This memo reports Poisson's ratio, formation energy, Young's modulus and bulk modulus for 7 crystals of three elements. All values come from optB88-vdW calculations in CP2K 2026.2.

\begin{tabular}{lrrrr}
\hline
crystal & Poisson's ratio & formation energy (eV/atom) & Young's modulus (GPa) & bulk modulus (GPa) \\
\hline
KNbCl6 (F-43m) & 0.3229 & -1.7532 & 16.27 & 15.3 \\
ZrHfCl8 (P2) & 0.2683 & -2.1325 & 23.09 & 16.6 \\
Y2Ge2Te5 (P-3m1) & 0.2517 & -0.8367 & 48.03 & 32.2 \\
CdPbAs2 (I-42d) & 0.3210 & 0.0026 & 44.38 & 41.3 \\
MoTeSe (P6\_3mc) & 0.2440 & -0.4032 & 65.72 & 42.8 \\
ReTeS (P6\_3mc) & 0.2976 & -0.0509 & 57.96 & 47.7 \\
InBSb2 (R3m) & 0.3031 & 0.4423 & 56.84 & 48.1 \\
\hline
\end{tabular}

The Young's modulus ranges from 16.27 GPa for KNbCl6 up to 65.72 GPa for MoTeSe. In general, where the Young's modulus is higher, the bulk modulus is higher too. Compare MoTeSe and InBSb2. The Young's modulus of MoTeSe is higher, 65.72 GPa against 56.84 GPa, yet its bulk modulus of 42.8 GPa is lower than the 48.1 GPa of InBSb2. Crystals that contain tellurium, 3 in all, average 57.24 GPa in Young's modulus, against 35.15 GPa for the remainder.